## Table of volume per atom and band gap: crystals of space group Cm

Listed below are 9 crystals of space group Cm with their volume per atom and band gap. All values were calculated with r2SCAN, using VASP.

```
crystal      volume per atom (Å³)  band gap (eV)
BaSr3Sn2O8                  15.34           3.55
Mg5Te3Se2                   30.47           2.83
Na2ZnSnSe3S                 25.17           0.77
GaIn4BAs3P3                 23.30           0.56
V3MoO8                      11.45           0.00
Si3Sn2C3                    15.33           0.00
Ni7RuSi8                    12.16           0.00
Si3SnC4                     11.98           0.00
AlNiAg3                     15.53           0.00
```

- On the whole, the volume per atom is larger where the band gap is larger.
- BaSr3Sn2O8 goes against this. Its band gap is larger than that of Na2ZnSnSe3S (3.55 eV against 0.77 eV), yet its volume per atom is smaller (15.34 Å³ against 25.17 Å³).
- The volume per atom ranges from 11.45 Å³ for V3MoO8 to 30.47 Å³ for Mg5Te3Se2.

Whether every one of these crystals can actually be made is not something these calculations reveal. Some are known only on paper.